**The Fermi velocity and volume per atom of crystals of space group P4/mmm**

None of the numbers below were measured. The Fermi velocity and volume per atom of these 14 crystals of space group P4/mmm were calculated with PBEsol in GPAW.

```json
[
  {"crystal": "LiSb", "mean Fermi velocity (×10⁵ m/s)": 13.3, "volume per atom (Å³)": 21.1},
  {"crystal": "AgSn", "mean Fermi velocity (×10⁵ m/s)": 11.8, "volume per atom (Å³)": 20.9},
  {"crystal": "GaInAs2", "mean Fermi velocity (×10⁵ m/s)": 9.2, "volume per atom (Å³)": 20.8},
  {"crystal": "InAu2Sb", "mean Fermi velocity (×10⁵ m/s)": 8.7, "volume per atom (Å³)": 20.8},
  {"crystal": "Hg2TeS", "mean Fermi velocity (×10⁵ m/s)": 6.9, "volume per atom (Å³)": 24.0},
  {"crystal": "SrCuO2", "mean Fermi velocity (×10⁵ m/s)": 6.7, "volume per atom (Å³)": 13.0},
  {"crystal": "WMo", "mean Fermi velocity (×10⁵ m/s)": 6.7, "volume per atom (Å³)": 15.8},
  {"crystal": "TaIr2Mo", "mean Fermi velocity (×10⁵ m/s)": 5.8, "volume per atom (Å³)": 15.0},
  {"crystal": "TaCuIr2", "mean Fermi velocity (×10⁵ m/s)": 5.5, "volume per atom (Å³)": 14.2},
  {"crystal": "Li3Sb", "mean Fermi velocity (×10⁵ m/s)": 5.5, "volume per atom (Å³)": 18.1},
  {"crystal": "InNi2Sb", "mean Fermi velocity (×10⁵ m/s)": 5.2, "volume per atom (Å³)": 15.6},
  {"crystal": "CdPdO2", "mean Fermi velocity (×10⁵ m/s)": 3.6, "volume per atom (Å³)": 12.2},
  {"crystal": "Ti2MnRh", "mean Fermi velocity (×10⁵ m/s)": 3.3, "volume per atom (Å³)": 13.5},
  {"crystal": "TiAgRu2", "mean Fermi velocity (×10⁵ m/s)": 3.1, "volume per atom (Å³)": 14.7}
]
```

- Look down the table and a trend appears: crystals whose volume per atom is larger usually have a Fermi velocity that is higher.
- InNi2Sb and SrCuO2 go against this trend. InNi2Sb has the larger volume per atom (15.6 Å³ against 13.0 Å³), yet its Fermi velocity is lower, at 5.2 ×10⁵ m/s against 6.7 ×10⁵ m/s.
- Although the volume per atom of LiSb (21.1 Å³) is close to that of GaInAs2 (20.8 Å³), the two differ clearly in Fermi velocity: 13.3 ×10⁵ m/s for LiSb, 9.2 ×10⁵ m/s for GaInAs2.
- Of all the crystals here, Hg2TeS has the largest volume per atom (24.0 Å³) and CdPdO2 the smallest (12.2 Å³).